We report the ionisation energy, electron affinity and band gap of 9 films with (001) faces. Every value results from a calculation with PBE in PySCF.

| crystal | crystal structure | film | ionisation energy (eV) | electron affinity (eV) | band gap (eV) |
|---|---|---|---|---|---|
| KF(001) | – | 8 Å, K at the surface | 5.962 | 0.7 | 5.2 |
| Rb2KF3(001) | – | 8 Å, Rb at the surface | 5.352 | 0.5 | 4.9 |
| KNa2F3(001) | – | 8 Å, Na at the surface | 6.523 | 1.8 | 4.7 |
| Sr3Ca2O5(001) | – | 13 Å, Ca at the surface | 4.183 | 1.2 | 3.0 |
| SrO(001) | – | 13 Å, Sr at the surface | 3.499 | 0.8 | 2.7 |
| BaS(001) | rock salt | 9.6 Å | 4.152 | 1.9 | 2.3 |
| Ba2Sr3O5(001) | – | 13 Å, Ba at the surface | 2.109 | 0.5 | 1.6 |
| Ge(001) | diamond | 7.2 Å, H-capped | 4.657 | 3.2 | 1.5 |
| EuS(001) | rock salt | 5.8 Å | 2.918 | 2.6 | 0.3 |

The ionisation energy and the band gap follow a common trend: where the ionisation energy is higher, the band gap is usually larger too. Compared with SrO(001), Ge(001) has a higher ionisation energy (4.657 eV against 3.499 eV), yet a smaller band gap (1.5 eV against 2.7 eV), contrary to the trend. Averaged over the 3 crystals that contain potassium, the ionisation energy is 5.946 eV. The other crystals give a mean of 3.586 eV. KNa2F3(001) has the highest ionisation energy in the table (6.523 eV), and Ba2Sr3O5(001) has the lowest ionisation energy (2.109 eV).